# Notes on crystals that contain selenium: volume per atom, effective electron mass and effective hole mass

This table gives the volume per atom, effective electron mass and effective hole mass of 9 crystals that contain selenium. The values are results of calculations with rVV10 in the unnamed code.

| crystal | volume per atom (Å³) | electron mass (mₑ) | hole mass (mₑ) |
|---|---|---|---|
| H4SeCN2 (Pmc2_1) | 11.774 | 2.1 | 1.07 |
| H4SeCN2 (Pnma) | 11.803 | 1.5 | 1.08 |
| Al4TeSeS2 (P3m1) | 25.390 | 0.6 | 0.31 |
| GeSe (Pnma) | 25.071 | 0.3 | 0.42 |
| InSbSe3 (R3m) | 27.358 | 0.2 | 0.37 |
| Sn2SeS (Amm2) | 26.852 | 0.2 | 0.12 |
| Ga2Se3S2 (Cm) | 24.277 | 0.2 | 0.35 |
| Pb2SeS (P4/nmm) | 28.936 | 0.1 | 0.14 |
| AlGa2In3Se3S3 (Cm) | 26.378 | 0.1 | 0.25 |

- The effective electron mass and the volume per atom tend to move in opposite directions. Where the effective electron mass is larger, the volume per atom is mostly smaller.
- Compare Al4TeSeS2 and Ga2Se3S2. The effective electron mass of Al4TeSeS2 is larger, at 0.6 mₑ against 0.2 mₑ. Yet its volume per atom is larger: 25.390 Å³ against 24.277 Å³.
- The same holds for InSbSe3 and AlGa2In3Se3S3. The effective electron mass of InSbSe3 is 0.2 mₑ, and that of AlGa2In3Se3S3 is 0.1 mₑ. Thus InSbSe3 has the larger effective electron mass. Its volume per atom of 27.358 Å³ is nevertheless larger than the 26.378 Å³ of AlGa2In3Se3S3.
- On average, the volume per atom is 26.367 Å³ for the 5 crystals that contain sulfur, and 19.002 Å³ for the rest.